# Computed shear modulus and mean nearest-neighbour distance for crystals that contain silicon

The table below lists the shear modulus and mean nearest-neighbour distance of 11 crystals that contain silicon, all calculated with PBEsol in the unnamed plane-wave code.

```
crystal,structure,shear modulus (GPa),mean nearest-neighbour distance (Å)
Co2Ni3Si10,I4/mmm,77.86,2.2923
HfSi2,Immm,79.61,2.6762
Ni5SiAs,P4/mmm,76.07,2.3610
Ni3PdSi4,Pm,82.76,2.2969
WMoSi2Ge2,Amm2,171.35,2.6246
SiSn,R-3m,20.33,2.5397
NbSi2,P6/mmm,48.96,2.5550
Nb2VSi6,C222,147.88,2.5182
TaSi2,P6/mmm,48.78,2.5549
AlAgSiTeSe3,P1,19.78,2.3960
ZrSi,NiAs type,47.36,2.7261
```

Looking down the mean nearest-neighbour distance column, the largest value belongs to ZrSi (2.7261 Å) and the smallest to Co2Ni3Si10 (2.2923 Å). We looked for a connection between the mean nearest-neighbour distance and the shear modulus in these data, but there is no clear one.